**Calculated values of densities of states near the Fermi level for crystals of space group Pm-3m**

Calculations with LDA, performed in Quantum ESPRESSO, yield the densities of states near the Fermi level of the 15 crystals of space group Pm-3m listed below. Structural relaxation preceded the calculations and was carried out with PBEsol. Mean atomic masses are included for reference. They are fixed by the formula and are not calculated quantities.

```
crystal,DOS within 0.2 eV of the Fermi level (states/eV per atom),mean atomic mass (u)
Hf4C3N,0.174,95.50
Hf3InN4,0.274,88.29
ZrHf3N4,0.310,85.34
GaCd3N,0.585,84.19
Hf3CrN4,0.346,80.44
Hf3TiN4,0.369,79.92
Zn3GaN,0.490,55.97
GaCu3N,0.369,54.87
Zr4C3N,0.199,51.87
Fe4P,1.307,50.87
GaFe3C,1.025,49.85
Fe4N,1.139,47.48
AlFe3C,1.178,41.31
Cr4C3N,1.018,32.25
V4C3N,0.583,31.73
```

- With respect to the density of states near the Fermi level, the extremes are Fe4P at 1.307 states/eV per atom and Hf4C3N at 0.174 states/eV per atom.
- A higher density of states near the Fermi level goes, as a rule, with a lower mean atomic mass.
- A counterexample is provided by GaCd3N and Zr4C3N. The density of states near the Fermi level is 0.585 states/eV per atom for GaCd3N and 0.199 states/eV per atom for Zr4C3N, so that of GaCd3N is higher. The mean atomic mass is 84.19 u for GaCd3N and 51.87 u for Zr4C3N, so that of GaCd3N is higher.